### Ionisation energy, surface energy and electron affinity of films with (001) faces

The following table gives the ionisation energy, surface energy and electron affinity of 7 films with (001) faces, as calculated with r2SCAN in GPAW.

```
crystal       crystal structure    film  ionisation energy (eV)  surface energy (J/m²)  electron affinity (eV)
NaH(001)              rock salt  11.9 Å                   4.411                    0.2                     0.6
Li4PH(001)               I4_1/a   6.0 Å                   3.496                    0.7                     1.5
RuSe2(001)                 Pa-3   6.0 Å                   5.040                    1.0                     4.3
TiO2(001)                  Pbcn   7.3 Å                   6.961                    1.4                     4.4
Ta2CoO6(001)           P4_2/mnm  18.0 Å                   5.993                    2.3                     4.8
PdSe2(001)                 Pa-3   6.2 Å                   5.280                    0.2                     5.2
NaBiF6(001)               Fm-3m   4.3 Å                  10.265                    0.1                     5.9
```

The electron affinity ranged from 0.6 eV for NaH(001) to 5.9 eV for NaBiF6(001). A tendency was apparent for the ionisation energy to be higher in crystals whose electron affinity was larger. This did not hold for PdSe2(001) and TiO2(001). The electron affinity of PdSe2(001), 5.2 eV, exceeded that of TiO2(001), 4.4 eV, but the ionisation energy of PdSe2(001) was lower, at 5.280 eV against 6.961 eV.